Computed Debye temperature, elastic constant C13, maximum zone-centre phonon frequency without LO shift and volume per atom of crystals that contain titanium

We calculated the Debye temperature, elastic constant C13, maximum zone-centre phonon frequency without LO shift and volume per atom of 16 crystals that contain titanium with PET-MAD-S 1.6. The runs were done in UPET. The table below collects the results.

| crystal | structure | elastic Debye temperature (K) | C13 (GPa) | max. phonon at Γ, no LO shift (cm⁻¹) | volume per atom (Å³) |
|---|---|---|---|---|---|
| Ti2Al3C4 | P6_3/mmc | 910.9 | 65.95 | 903 | 10.8 |
| TiSi2C3 | P6_3mc | 875.8 | 66.47 | 865 | 11.2 |
| TiSiC2 | P-4m2 | 704.7 | 142.14 | 749 | 11.7 |
| TiMoC | I-4m2 | 556.0 | 101.99 | 731 | 12.9 |
| Ti4SiC3 | P6_3/mmc | 790.1 | 112.80 | 668 | 11.6 |
| TiAlMo2C2 | P6_3/mmc | 578.7 | 139.40 | 647 | 12.2 |
| Ti4TaC2N3 | R3m | 718.7 | 162.49 | 645 | 10.0 |
| Ti6CN5 | P-3m1 | 852.4 | 163.66 | 625 | 9.7 |
| Ti4InSbC2 | P-6m2 | 492.2 | 62.91 | 594 | 15.0 |
| Ti2MoCN2 | I4/mmm | 660.8 | 111.98 | 582 | 9.8 |
| ZrTiCS | R3m | 613.7 | 99.16 | 561 | 14.1 |
| ZrHfTi2N4 | R-3m | 628.5 | 158.91 | 555 | 10.7 |
| Ti3S4 | P6_3/m | 472.0 | 40.91 | 392 | 18.8 |
| Ti2Pt2SiGe | R3m | 348.3 | 112.22 | 329 | 17.2 |
| TiCu2HgTe4 | I-42m | 154.7 | 46.77 | 279 | 29.0 |
| Cs2TiWI6 | P-3m1 | 137.6 | 13.26 | 188 | 37.2 |

Ti2Al3C4 has the highest maximum zone-centre phonon frequency without LO shift in the table, at 903 cm⁻¹. Cs2TiWI6 has the lowest, at 188 cm⁻¹. Crystals with a higher Debye temperature tend to have a higher maximum zone-centre phonon frequency without LO shift. The trend is not strict. Ti6CN5 and TiMoC form an exception. Ti6CN5 leads in Debye temperature, with 852.4 K against 556.0 K. Its maximum zone-centre phonon frequency without LO shift is lower nonetheless, with 625 cm⁻¹ against 731 cm⁻¹. The trend likewise fails for Ti2MoCN2 and TiAlMo2C2. With 660.8 K against 578.7 K, Ti2MoCN2 has the higher Debye temperature. The maximum zone-centre phonon frequency without LO shift of Ti2MoCN2 (582 cm⁻¹) is still lower than that of TiAlMo2C2 (647 cm⁻¹). The 11 crystals that contain carbon have a mean maximum zone-centre phonon frequency without LO shift of 688 cm⁻¹. The remaining crystals average 349 cm⁻¹.